Computed minimum optical phonon frequency and Young's modulus across crystals of space group Pm

Here are minimum optical phonon frequency and Young's modulus for 11 crystals of space group Pm. Every value was calculated with EAM, using LAMMPS 22 Jul 2025.

| crystal | min. optical phonon at Γ (cm⁻¹) | Young's modulus (GPa) |
|---|---|---|
| Ta3AgW4 | 63 | 252 |
| Fe3Pt5 | 57 | 171 |
| Fe3Ni5 | 86 | 158 |
| Fe2Co3Ni6Pt | 65 | 176 |
| Cu4AgPt | 42 | 82 |
| Ag5Pt3 | 59 | 113 |
| Co10NiPd5 | 73 | 141 |
| Fe3Pd5 | 67 | 147 |
| Fe7Ni3Pt4 | 73 | 118 |
| Fe2Ni5Pd4Pt | 54 | 132 |
| Co5Cu2Ag | 91 | 128 |

Minimum optical phonon frequency and Young's modulus show no clear relation here. Going down the group in Fe3Ni5 158 GPa, Fe3Pd5 147 GPa, Fe3Pt5 171 GPa, the Young's modulus doesn't change in one direction all the way. Ta3AgW4 has the highest Young's modulus here (252 GPa), and Cu4AgPt the lowest (82 GPa).